Each row is one of 11 point defects in crystals that contain lanthanum, and the columns give the maximum shift of a host atom, defect formation energy and maximum gap near the Fermi level. The numbers are calculated, using PBEsol as implemented in the unnamed code.

| crystal | crystal structure | defect | max. shift of a host atom (Å) | defect formation energy (eV) | max. gap near the Fermi level (eV) |
|---|---|---|---|---|---|
| La2LuYO6 | Pm | La interstitial, cell of 31 atoms | 0.74 | 5.9 | 2.988 |
| Ba2LaNbO6 | I4/m | La vacancy, cell of 39 atoms | 0.64 | 11.8 | 2.808 |
| LaLuY2O6 | Pm | Y vacancy (4-fold site), cell of 29 atoms | 1.14 | 12.1 | 3.454 |
| La2Ti2O7 | Fd-3m | Ti vacancy, cell of 43 atoms | 0.32 | 15.9 | 2.602 |
| La3SO3 | R-3 | S vacancy, cell of 27 atoms | 0.03 | 4.9 | 2.354 |
| LaYNb2O8 | C2 | O vacancy (site 3 of 4), cell of 23 atoms | 0.30 | 6.1 | 2.682 |
| LaBi2IO4 | P4/mmm | I-on-Bi antisite, cell of 32 atoms | 0.10 | 2.7 | 1.660 |
| LiLa2FeO6 | R-3 | La vacancy, cell of 39 atoms | 0.17 | 12.8 | 0.678 |
| LaOF | R-3m | F vacancy, cell of 23 atoms | 0.03 | 6.3 | 2.984 |
| Ba2LaTaO6 | R-3 | Li interstitial, cell of 31 atoms | 0.55 | 1.7 | 3.728 |
| La5YO9 | Cm | La vacancy (site 1 of 5), cell of 44 atoms | 0.95 | 12.5 | 3.908 |

- If you scan the maximum gap near the Fermi level column, the top value belongs to the La vacancy in La5YO9 with 3.908 eV and the bottom value to the La vacancy in LiLa2FeO6 with 0.678 eV.
- If you sort by maximum gap near the Fermi level, the maximum shift of a host atom tends to climb along with it. It is a tendency, not a strict rule.
- One pair that breaks the pattern is the F vacancy in LaOF and the Ti vacancy in La2Ti2O7. The maximum gap near the Fermi level of the F vacancy in LaOF is 2.984 eV and that of the Ti vacancy in La2Ti2O7 is 2.602 eV, yet the maximum shift of a host atom of the F vacancy in LaOF, 0.03 Å, is smaller than the 0.32 Å of the Ti vacancy in La2Ti2O7.
- The La interstitial in La2LuYO6 and the F vacancy in LaOF have nearly the same maximum gap near the Fermi level, 2.988 eV and 2.984 eV, but their maximum shift of a host atom differs clearly: 0.74 Å against 0.03 Å.
- Averaged over the 4 crystals that contain yttrium, the maximum gap near the Fermi level is 3.258 eV. Over the remaining crystals it is 2.402 eV.